Results for point defects in crystals that contain nitrogen: change in volume per atom and distance to the site's neighbours

Listed below are 14 point defects in crystals that contain nitrogen together with their change in volume per atom and distance to the site's neighbours. These quantities were computed with HSE06, and the calculations were run in the unnamed code.

```
crystal	crystal structure	defect	change in volume (%)	mean distance to neighbours (Å)
Nb4N5	I4/m	5% P	2.932	2.30
Y2C3N6	C2/m	16.7% As	26.541	1.79
HfNb3Mo2N6	P3m1	4.17% O	0.483	2.29
Ti4AlN3	P6_3/mmc	25% In	1.258	2.97
AlGa7N8	P3m1	3.57% Mg	0.389	2.03
Mg2PN3	Cmc2_1	Ag-doped, cell of 48 atoms	0.890	2.25
Ti2N	rutile	25% Hf	6.931	2.21
Hf5N4	R-3m	Ta-doped, cell of 36 atoms	-0.521	2.28
MoN	WC type	As-doped, cell of 36 atoms	4.067	2.38
Mg3BN3	P6_3/mmc	25% Ge	2.572	1.77
CuBC4N4	P-43m	P-doped, cell of 40 atoms	2.591	1.53
GaN	rock salt	6.25% Co	-1.126	2.05
Hf3N4	I-43d	Au-doped, cell of 28 atoms	1.619	2.41
MgSiN2	Pna2_1	6.25% Se	5.673	2.34
```

The largest change in volume per atom in the table belongs to Y2C3N6 with 16.7% As, with 26.541 %. The smallest change in volume per atom is that of GaN with 6.25% Co, with -1.126 %. The values given here reveal no systematic dependence of the distance to the site's neighbours on the change in volume per atom.